### Calculated electron affinity, band gap and mean nearest-neighbour distance for films that contain selenium

We calculate the electron affinity, band gap and mean nearest-neighbour distance of 11 films that contain selenium with LDA in the unnamed plane-wave code and collect the values in the table below.

| crystal | crystal structure | film | electron affinity (eV) | band gap (eV) | mean nearest-neighbour distance (Å) |
|---|---|---|---|---|---|
| ZnCdSe2(11-20) | P3m1 | 4.1 Å | 3.8 | 2.3 | 2.3883 |
| Zn5Be15Se2S18(11-20) | – | 9 Å, Se at the surface | 4.0 | 2.3 | 2.0685 |
| Cd2HgSeS2(010) | Cm | 4.1 Å | 4.2 | 1.6 | 2.4442 |
| Bi2SeO2(100) | I4/mmm | 3.9 Å | 3.7 | 1.5 | 2.2517 |
| ZnCd2Te2Se(010) | Imm2 | 4.3 Å | 3.9 | 1.4 | 2.5585 |
| ZnCdTeSe(11-20) | R3m | 12.7 Å | 4.3 | 1.0 | 2.5065 |
| Y4Te4SeS(100) | Imm2 | 8.9 Å | 3.9 | 0.5 | 2.7920 |
| Sc2SeS2(100) | I-4m2 | 7.5 Å | 5.4 | 0.4 | 2.4502 |
| ZnHg2Te2Se(010) | – | 13 Å, Se at the surface | 4.8 | 0.4 | 2.5669 |
| Te5Se(100) | C2 | 5.9 Å | 5.1 | 0.3 | 2.8804 |
| In4Se3(110) | Pnnm | 9.3 Å | 4.7 | 0.2 | 2.6982 |

In most pairs of crystals, the one with the larger band gap has the smaller electron affinity. Zn5Be15Se2S18(11-20) breaks the pattern relative to Bi2SeO2(100). Its band gap is larger (2.3 eV against 1.5 eV), and still its electron affinity is larger (4.0 eV against 3.7 eV). Cd2HgSeS2(010) and Y4Te4SeS(100) form one more exception. Cd2HgSeS2(010) has the larger band gap, 1.6 eV against 0.5 eV, but the electron affinity of Cd2HgSeS2(010), at 4.2 eV, is larger than the 3.9 eV we find for Y4Te4SeS(100). Sc2SeS2(100) has the largest electron affinity in the table, 5.4 eV, and Bi2SeO2(100) the smallest, 3.7 eV.